Below are 9 crystals that contain silicon with their volume per atom and density, all computed with PBEsol using VASP 6.6.1.

```
crystal        structure  volume per atom (Å³)  density (g/cm³)
Si2GeC            Pmn2_1                  14.7             3.98
Si2Ge5Sn            P3m1                  23.3             4.79
BaSiGe               R3m                  28.0             4.71
CoNi3Si3Ge            Pm                  12.0             6.76
Ti4Ni4Si2GeSn         Pm                  13.8             6.74
NiIr2Si6            Immm                  14.5             7.79
CdAuSi8             Cmmm                  18.0             4.94
Si3Ge11Sn2            Pm                  23.6             4.93
Hf3SiO4             Imm2                  12.1            10.75
```

Of all entries, Hf3SiO4 reaches the highest density, 10.75 g/cm³, while Si2GeC has the lowest density, 3.98 g/cm³. In this table, a larger volume per atom usually comes with a lower density. Not every pair fits. Although the volume per atom of Si3Ge11Sn2 is larger than that of Si2GeC (23.6 Å³, 14.7 Å³), its density, 4.93 g/cm³, is higher than the 3.98 g/cm³ of Si2GeC. Although its atoms take up more room, Si3Ge11Sn2 is denser than Si2GeC. The reason is the mean atomic mass, 70.0 u for Si3Ge11Sn2 against 35.2 u for Si2GeC, since density is mean atomic mass over volume per atom. Averaged over the 6 crystals that contain germanium, the density is 5.32 g/cm³, against 7.83 g/cm³ for the rest.